This entry covers 7 crystals of space group P3m1. Their mean nearest-neighbour distance and density come from r2SCAN calculations run in VASP.

<table>
<tr><th>crystal</th><th>mean nearest-neighbour distance (Å)</th><th>density (g/cm³)</th></tr>
<tr><td>ScBN2</td><td>1.692</td><td>3.40</td></tr>
<tr><td>CsRbZrF6</td><td>2.235</td><td>4.24</td></tr>
<tr><td>Zn2HgSeS2</td><td>2.400</td><td>5.82</td></tr>
<tr><td>AlGa3In2As6</td><td>2.487</td><td>5.14</td></tr>
<tr><td>AlPbP</td><td>2.493</td><td>5.69</td></tr>
<tr><td>Ru2SiGe</td><td>2.537</td><td>9.65</td></tr>
<tr><td>Cd3HgSe2S2</td><td>2.592</td><td>5.77</td></tr>
</table>

Ru2SiGe has the highest density in the table, at 9.65 g/cm³, and ScBN2 the lowest, at 3.40 g/cm³. The mean nearest-neighbour distance mostly rises along with the density. It does not hold for Zn2HgSeS2 and AlPbP. Here the crystal with the higher density, Zn2HgSeS2 (5.82 g/cm³ against 5.69 g/cm³), is also the one whose mean nearest-neighbour distance is smaller (2.400 Å against 2.493 Å).